For 9 crystals that contain nickel, the bulk modulus, longitudinal speed of sound, Young's modulus and volume per atom given here were computed with SevenNet-l3i5, using SevenNet.

```
crystal             bulk modulus (GPa)  longitudinal speed of sound (km/s)  Young's modulus (GPa)  volume per atom (Å³)
CoNi2Rh (C2/m)                   253.4                                 6.2                 262.59                11.653
CoNiRu2 (Pmmm)                   246.5                                 5.8                 239.97                12.284
Fe2NiRu (P2/m)                   242.4                                 5.9                 171.13                12.015
FeNi3O4 (Pm-3m)                  241.2                                 7.6                 247.64                 9.692
TiNi3 (Cu3Au type)               223.8                                 6.4                 198.95                11.726
Ti4Ni4SiGe3 (Pm)                 158.6                                 5.9                 154.05                13.826
Ni2SiGe (Pmn2_1)                 158.0                                 5.6                 125.11                12.864
NiPtAs4 (P2_1/c)                 126.9                                 4.6                 117.11                17.430
ZnNiSn2 (P-3m1)                   64.5                                 3.5                  58.91                19.974
```

At 19.974 Å³, the volume per atom of ZnNiSn2 is the largest listed, whereas that of FeNi3O4, at 9.692 Å³, is the smallest. On the whole, the Young's modulus runs against the volume per atom. Where the volume per atom is larger, the Young's modulus is usually lower. Not every pair follows it, however. For CoNi2Rh the volume per atom is 11.653 Å³ and for FeNi3O4 it is 9.692 Å³, so CoNi2Rh has the larger volume per atom, but its Young's modulus of 262.59 GPa is higher than the 247.64 GPa found for FeNi3O4.